Calculations with SevenNet-0 in SevenNet provide the volume per atom and formation energy of 20 crystals of four elements, which are given in the table below. The mean atomic mass is not a result of the calculations. It follows directly from the chemical formula.

```
crystal	volume per atom (Å³)	formation energy (eV/atom)	mean atomic mass (u)
Hg3Ru9BC2 (P-3m1)	14.297	0.38	103.1
SnPbTeO2 (I4mm)	20.069	-0.94	97.1
HfTa2CN2 (P3m1)	11.306	-1.08	96.7
CoNiCu4Sn2 (C2/m)	13.814	-0.02	76.2
HfTiPb2O6 (Pmm2)	13.969	-2.47	73.7
NbCrWN3 (Imm2)	10.281	-0.47	61.8
ZrHfCo4Si4 (Cmmm)	13.485	-0.81	61.8
Na2CdFeAs2 (P-4m2)	21.668	-0.17	60.7
CoNi2PtSi4 (P2_1/m)	12.836	-0.57	60.5
Ba2HfTiO6 (Pmm2)	14.195	-3.27	59.7
TaNb2Al7Co2 (Cm)	15.181	-0.32	56.1
CaZr2PbO6 (Pmm2)	14.947	-2.81	52.6
VFeCoSi (F-43m)	11.335	-0.49	48.5
BaSrTi2O6 (I4mm)	12.979	-3.15	41.7
Na2TaNbO6 (Amm2)	17.233	-2.43	41.6
Sc2GaInO6 (P-6m2)	12.395	-2.58	37.0
Sr2MgSi2O7 (P-42_1m)	14.273	-3.03	30.6
K2Si2Ge2O7 (P-3m1)	15.589	-2.24	30.1
Y2Al3BN6 (Cm)	11.772	-1.15	29.5
LiAlSi2O6 (C2/c)	10.058	-2.81	18.6
```

In this table, the mean atomic mass and the volume per atom show no clear relation. The volume per atom is largest for Na2CdFeAs2, at 21.668 Å³, and smallest for LiAlSi2O6, at 10.058 Å³.

For the 3 crystals that contain nitrogen, the volume per atom averages 11.120 Å³, against 14.607 Å³ for the other crystals. With mean atomic mass values of 61.8 u and 60.7 u, ZrHfCo4Si4 and Na2CdFeAs2 are close in this respect. Their volumes per atom, 13.485 Å³ and 21.668 Å³, are not. Calculations such as these say nothing about whether each crystal can be made, and some of the crystals exist only on paper.